Transverse speed of sound, Poisson's ratio, elastic constant C11 and bulk modulus of crystals of space group R3m that contain phosphorus: Calculated Values

Calculated with GFN1-xTB in tblite, the transverse speed of sound, Poisson's ratio, elastic constant C11 and bulk modulus of 10 crystals of space group R3m that contain phosphorus are collected in the table below.

| crystal | transverse speed of sound (km/s) | Poisson's ratio | C11 (GPa) | bulk modulus (GPa) |
|---|---|---|---|---|
| In4AsP2N | 1.8 | 0.3794 | 90.8 | 61 |
| In7As3P4 | 2.0 | 0.3523 | 91.9 | 61 |
| GaIn4As2P3 | 2.1 | 0.3469 | 91.6 | 63 |
| Ga5As2P3 | 2.9 | 0.2663 | 116.9 | 64 |
| Al4GaAs4P | 2.8 | 0.2992 | 113.3 | 65 |
| In5P4N | 2.2 | 0.3369 | 103.5 | 66 |
| Al4GaP5 | 3.9 | 0.2652 | 127.2 | 69 |
| Al2GaIn2P5 | 3.0 | 0.3027 | 116.2 | 70 |
| Al3GaInP5 | 3.3 | 0.2898 | 119.5 | 70 |
| Al5P4N | 3.9 | 0.2907 | 125.4 | 72 |

In most pairs, the crystal with the higher elastic constant C11 has the lower Poisson's ratio. Compare Al5P4N with Ga5As2P3: the elastic constant C11 is 125.4 GPa against 116.9 GPa, while the Poisson's ratio is 0.2907 against 0.2663, so Al5P4N has the higher Poisson's ratio despite the higher elastic constant C11.

For the rest of the table the mean Poisson's ratio is 0.2803, compared with 0.3347 for the 6 crystals that contain indium. The Poisson's ratio ranges from 0.2652 for Al4GaP5 to 0.3794 for In4AsP2N.